Crystals of space group I4_1/amd: Young's modulus, minimum direct gap and maximum zone-centre phonon frequency without LO shift

For 11 crystals of space group I4_1/amd, the table gives the Young's modulus, minimum direct gap and maximum zone-centre phonon frequency without LO shift obtained from PBEsol calculations in Quantum ESPRESSO. Mean atomic masses in the table follow directly from the formulas and are not results of the calculations.

| crystal | mean atomic mass (u) | Young's modulus (GPa) | minimum direct gap (eV) | max. phonon at Γ, no LO shift (cm⁻¹) |
|---|---|---|---|---|
| LiAlO2 | 16.48 | 311.6 | 6.2 | 637.62 |
| LiGaO2 | 27.17 | 226.1 | 3.7 | 574.22 |
| ScPO4 | 23.32 | 216.2 | 5.0 | 1063.13 |
| ScAsO4 | 30.65 | 186.5 | 3.6 | 883.12 |
| ScNO4 | 20.49 | 161.1 | 3.4 | 911.10 |
| YAsO4 | 37.97 | 147.7 | 3.8 | 861.86 |
| YVO4 | 33.97 | 135.2 | 2.9 | 902.07 |
| ScSbO4 | 38.45 | 105.9 | 2.2 | 815.69 |
| CaCrO4 | 26.01 | 78.5 | 2.3 | 937.74 |
| YVS4 | 44.68 | 54.5 | 0.7 | 514.69 |
| YVSe4 | 75.96 | 43.4 | 0.4 | 394.33 |

The highest Young's modulus in the table belongs to LiAlO2 (311.6 GPa), the lowest to YVSe4 (43.4 GPa). In general, a higher Young's modulus goes with a larger minimum direct gap in this table. An exception is ScAsO4 against YAsO4: ScAsO4 has the higher Young's modulus of the two (186.5 GPa against 147.7 GPa), yet its minimum direct gap of 3.6 eV is smaller than that of YAsO4 (3.8 eV). Of the entries, 3 contain vanadium, and their mean Young's modulus is 77.7 GPa, compared with 179.2 GPa for the remaining crystals.